The table collects PET-MAD-S 1.6 results from UPET 0.3.1 for the Young's modulus and elastic constant C11 of 6 crystals that contain nitrogen.

\begin{tabular}{lrrr}
\hline
crystal & structure & Young's modulus (GPa) & C11 (GPa) \\
\hline
Al4P3N & R3m & 131.1 & 158.7 \\
CdSnN2 & R3m & 110.7 & 185.6 \\
Ga3SbPN & P3m1 & 81.2 & 108.3 \\
CaScAgN2 & R3m & 94.8 & 173.0 \\
Hf4CN2 & I-4m2 & 350.9 & 428.8 \\
Sc2AlN3 & P4/mmm & 412.7 & 456.2 \\
\hline
\end{tabular}

The highest elastic constant C11 belongs to Sc2AlN3, with 456.2 GPa. At the other end, the elastic constant C11 of Ga3SbPN is lowest, with 108.3 GPa. The data show a broad trend in which the Young's modulus is higher where the elastic constant C11 is higher. Compared with Al4P3N, CdSnN2 has a higher elastic constant C11 (185.6 GPa against 158.7 GPa) but a lower Young's modulus (110.7 GPa against 131.1 GPa), contrary to the trend.